Results for crystals of space group P6_3/mmc that contain sulfur: formation energy, lattice parameter a and density

Below are calculated values of the formation energy, lattice parameter a and density for 12 crystals of space group P6_3/mmc that contain sulfur. The method is r2SCAN+D3(BJ), and the program is VASP 6.6.1. The mean atomic mass is not a result of the calculations. It follows from the formula.

```
crystal	formation energy (eV/atom)	a (Å)	density (g/cm³)	mean atomic mass (u)
MoS2	-1.0555	3.1690	4.961	53.36
RuS2	-0.2801	3.2884	5.166	55.06
TaS2	-1.2611	3.3215	6.935	81.69
TiS2	-1.4074	3.3308	3.222	37.33
NbS2	-1.2730	3.3312	4.553	52.34
GeS2	0.0426	3.3798	4.071	45.58
PtS2	0.1062	3.4455	7.862	86.40
HfS2	-1.6503	3.5139	6.076	80.87
CuS	-0.3258	3.7484	4.829	47.80
BiS2	0.0043	3.8641	6.282	91.03
Mg2SbS2	-0.6723	3.9283	3.253	46.90
GaInS3	-0.7194	3.9485	4.465	56.14
```

The lattice parameter a of GaInS3 is 3.9485 Å, the largest in the table. The lattice parameter a of MoS2 is 3.1690 Å, the smallest. The formation energy does not follow the lattice parameter a in any clear way in this table.